**The work function and density of states near the Fermi level of films that contain silicon**

The following table gathers 14 films that contain silicon. For each of them, the work function and density of states near the Fermi level were obtained by calculation with rev-vdW-DF2 in CP2K 2026.2. The structures used here are not relaxed with the present method but had been relaxed earlier with PBE.

| crystal | crystal structure | film | work function (eV) | DOS within 0.2 eV of the Fermi level (states/eV per atom) |
|---|---|---|---|---|
| TiCoSi(001) | Pnma | 6.9 Å | 3.8 | 1.2 |
| Pt2SiGe(010) | Pmc2_1 | 6.1 Å | 4.8 | 0.6 |
| TiNbSi4(110) | F222 | 4.2 Å | 4.4 | 0.7 |
| ZrTiSi2Ge2(110) | F222 | 4.4 Å | 4.5 | 0.5 |
| VSi2(0001) | P6_222 | 8.5 Å | 4.4 | 1.0 |
| Ta2NbSi6(001) | C222 | 19.8 Å | 4.6 | 0.6 |
| LaRuSi3(100) | I4mm | 4.3 Å | 4.3 | 0.6 |
| TiTaSi2(11-20) | R-3m | 7.2 Å | 4.8 | 0.8 |
| ZnIr2Si2(0001) | P-3m1 | 16.5 Å | 5.2 | 0.4 |
| Si3SnC2(11-20) | P3m1 | 5.3 Å | 4.8 | 0.4 |
| TiWSi4(110) | F222 | 4.1 Å | 4.4 | 0.6 |
| PdPtSi2(010) | Pmc2_1 | 18.2 Å | 5.1 | 0.4 |
| WMoSi4(110) | Cmme | 7.9 Å | 5.0 | 0.4 |
| WSiGe(110) | I4mm | 9.2 Å | 4.7 | 0.6 |

The density of states near the Fermi level tends to run against the work function. Crystals whose work function is larger mostly show a lower density of states near the Fermi level, though not in every case. Exceptions exist, and TiTaSi2(11-20) and ZrTiSi2Ge2(110) provide one. Although TiTaSi2(11-20) has the larger work function of the two, 4.8 eV against 4.5 eV, its density of states near the Fermi level of 0.8 states/eV per atom is higher than that of ZrTiSi2Ge2(110), 0.5 states/eV per atom.

The same kind of exception appears when TiNbSi4(110) is set beside LaRuSi3(100). Here TiNbSi4(110) has the larger work function (4.4 eV, compared with 4.3 eV), and yet its density of states near the Fermi level is higher (0.7 states/eV per atom, compared with 0.6 states/eV per atom). Among the 5 crystals that contain titanium, the mean work function is 4.4 eV. The remaining crystals have a mean of 4.8 eV.